Computed volume per atom and density for a set of crystals that contain carbon

We begin with a table of 15 crystals that contain carbon and their volume per atom and density. The values come from calculations with LDA, carried out in SIESTA 5.4.2. We should keep in mind that the mean atomic mass is taken from the formula. It is not a calculated result. Not every crystal in this list has necessarily been made, and calculations like these cannot show whether it can be. Some exist only on paper.

| crystal | structure | volume per atom (Å³) | mean atomic mass (u) | density (g/cm³) |
|---|---|---|---|---|
| HfSnPbC | P3m1 | 21.717 | 129.10 | 9.87 |
| Ta3Ge2Pb3C4 | P3m1 | 18.713 | 113.15 | 10.04 |
| Ta2W2CN3 | Cm | 12.202 | 97.95 | 13.33 |
| Ta3WC4 | Pmmm | 10.613 | 96.84 | 15.15 |
| TaC | P6_3/mmc | 12.631 | 96.48 | 12.68 |
| TaNb2C3 | R32 | 11.181 | 67.13 | 9.97 |
| Ge2SnC3 | P3m1 | 13.471 | 50.00 | 6.16 |
| Ti2Si3Sn2C3 | R3m | 14.906 | 45.34 | 5.05 |
| ZrSiC2 | P6_3mc | 13.054 | 35.83 | 4.56 |
| Ti2VCN2 | C2/m | 9.049 | 31.12 | 5.71 |
| TiC | P6_3/mmc | 11.607 | 29.94 | 4.28 |
| Si9C | I-4m2 | 17.669 | 26.48 | 2.49 |
| Si7GeC6 | R3m | 11.726 | 24.38 | 3.45 |
| Mg3CO | Cmme | 13.651 | 20.18 | 2.46 |
| SiC | zinc blende | 10.248 | 20.05 | 3.25 |

The density of Ta3WC4, 15.15 g/cm³, is the highest in the table, while that of Mg3CO, 2.46 g/cm³, is the lowest. Crystals with a higher density tend to have a higher mean atomic mass as well. The tendency is not without exceptions. Compare Ta3WC4 with HfSnPbC: the density of Ta3WC4, 15.15 g/cm³, is higher than the 9.87 g/cm³ of HfSnPbC, and yet the mean atomic mass of Ta3WC4, 96.84 u, is lower than that of HfSnPbC, 129.10 u. The volume per atom of HfSnPbC is 21.717 Å³, while that of Ta3WC4 is 10.613 Å³. Because density is mean atomic mass over volume per atom, this larger volume is what makes HfSnPbC the less dense of the two, despite its heavier atoms. On average, the density is 12.23 g/cm³ for the 5 crystals that contain tantalum and 4.73 g/cm³ for the rest. HfSnPbC and TaNb2C3 have nearly the same density (9.87 g/cm³ and 9.97 g/cm³), but clearly different mean atomic masses: 129.10 u and 67.13 u.